Comparison of surface energy and mean nearest-neighbour distance across films with (100) faces that contain oxygen

The table below lists the surface energy and mean nearest-neighbour distance of 15 films with (100) faces that contain oxygen, all calculated with CHGNet 0.3.0 in the chgnet package.

| crystal | crystal structure | film | surface energy (J/m²) | mean nearest-neighbour distance (Å) |
|---|---|---|---|---|
| Sr2MgWO6(100) | I4/m | 8.2 Å | 1.15 | 2.01 |
| TiVO4(100) | I-4m2 | 7.5 Å | 0.38 | 1.86 |
| ScGaO3(100) | Pnma | 8.1 Å | 0.97 | 1.96 |
| TaNbO5(100) | Pmn2_1 | 5.8 Å | 0.46 | 1.88 |
| IrWO4(100) | P-42_1m | 4.6 Å | 0.87 | 1.93 |
| NbO2(100) | C2/m | 12.4 Å | 0.91 | 1.94 |
| In2O3(100) | C2/m | 5.8 Å | 0.55 | 2.11 |
| ZrHfO4(100) | Cmmm | 13.7 Å | 0.82 | 2.03 |
| HfO2(100) | P4_2/nmc | 8.9 Å | 1.16 | 2.05 |
| HfTiO4(100) | C2 | 9.7 Å | 0.84 | 1.90 |
| LiSiNO(100) | Pca2_1 | 5.2 Å | 1.13 | 1.69 |
| Ga2O3(100) | C2/m | 6.0 Å | 0.23 | 1.88 |
| BaLaGaO4(100) | I4mm | 7.9 Å | 0.63 | 2.12 |
| SrCu2O3(100) | Cmmm | 8.0 Å | 0.53 | 1.99 |
| HfSnO4(100) | Cmmm | 10.2 Å | 0.88 | 2.04 |

The surface energy ranges from 0.23 J/m² for Ga2O3(100) up to 1.16 J/m² for HfO2(100). Across these crystals, the surface energy and the mean nearest-neighbour distance do not appear to be related in any obvious way.